# Table: band gaps of crystals that contain fluorine

The table lists band gaps for 10 crystals that contain fluorine, calculated with PBEsol in Quantum ESPRESSO 7.5. Structures were relaxed beforehand with PBE. The mean atomic mass is not a calculated result. It follows from the formula.

```
crystal           structure  band gap (eV)  mean atomic mass (u)
NaLiSc2F8              P2/m           6.01                  22.7
LaOF           half-Heusler           4.87                  58.0
K2TlRuF6              Fm-3m           0.00                  49.8
ZnF2                   Pbcn           3.44                  34.5
TaO2F                P4/mmm           1.51                  58.0
BeF2                 P3_121           8.22                  15.7
CsRbGeF6              F-43m           5.92                  45.0
KAgSiF6               F-43m           3.23                  32.1
Li2ZrF6               P-31m           6.68                  24.3
BaLiF3     cubic perovskite           6.52                  40.3
```

The band gap spans 0.00 eV (K2TlRuF6) to 8.22 eV (BeF2). As a rule, though not without exceptions, a crystal with a higher mean atomic mass has a smaller band gap. Not every pair follows this. For CsRbGeF6 the mean atomic mass is 45.0 u, for KAgSiF6 it is 32.1 u, yet the band gap of CsRbGeF6, at 5.92 eV, is larger than the 3.23 eV of KAgSiF6. As is usual for PBEsol, the calculated band gaps tend to fall short of measured ones. Some of these crystals exist only on paper, and the calculations do not tell which of them can be made.